Here we look at 14 crystals of space group C2/m. The table shows their formation energy, density and mean nearest-neighbour distance. We calculated these values with PBE, using CP2K 2026.2. The mean atomic mass is not a calculated result. It follows directly from the chemical formula.

| crystal | formation energy (eV/atom) | density (g/cm³) | mean nearest-neighbour distance (Å) | mean atomic mass (u) |
|---|---|---|---|---|
| Sc5Al2Sb7 | -0.6141 | 5.3 | 2.9061 | 80.79 |
| Li3Al2Bi2 | -0.1991 | 4.9 | 2.8473 | 70.39 |
| MgZn2Cd2Se5 | -0.5859 | 5.9 | 2.7041 | 77.47 |
| Ta3Se4 | -0.6458 | 10.2 | 2.6124 | 122.68 |
| VW3Si8 | -0.3217 | 8.5 | 2.5891 | 68.93 |
| Ta2Nb5N7 | -1.0624 | 10.2 | 2.1770 | 66.03 |
| TiNbN2 | -1.4130 | 6.8 | 2.1318 | 42.20 |
| Sc5Al2N7 | -1.6982 | 4.2 | 2.1253 | 26.91 |
| Li2TaVN4 | -0.9695 | 6.4 | 2.0536 | 37.73 |
| Li5TaO5 | -2.3887 | 4.5 | 1.9872 | 26.88 |
| Ir3MoO8 | -1.0670 | 10.0 | 1.9851 | 66.72 |
| HfWO5 | -2.7977 | 7.4 | 1.8877 | 63.19 |
| ZnGeO3 | -1.4586 | 5.3 | 1.8294 | 37.20 |
| LaZrC4 | -0.1439 | 5.6 | 1.6959 | 46.36 |

Which crystal has the largest mean nearest-neighbour distance? The answer is Sc5Al2Sb7, with 2.9061 Å. The smallest mean nearest-neighbour distance is found for LaZrC4, with 1.6959 Å. The mean atomic mass and the mean nearest-neighbour distance tend to move together. Where the mean atomic mass is higher, the mean nearest-neighbour distance is usually larger too. A few crystals may not follow this. Here is one exception. The mean atomic mass of Ir3MoO8 is 66.72 u, and that of TiNbN2 is 42.20 u. So Ir3MoO8 has the higher mean atomic mass. But the mean nearest-neighbour distance of Ir3MoO8 is smaller: 1.9851 Å, compared with 2.1318 Å for TiNbN2.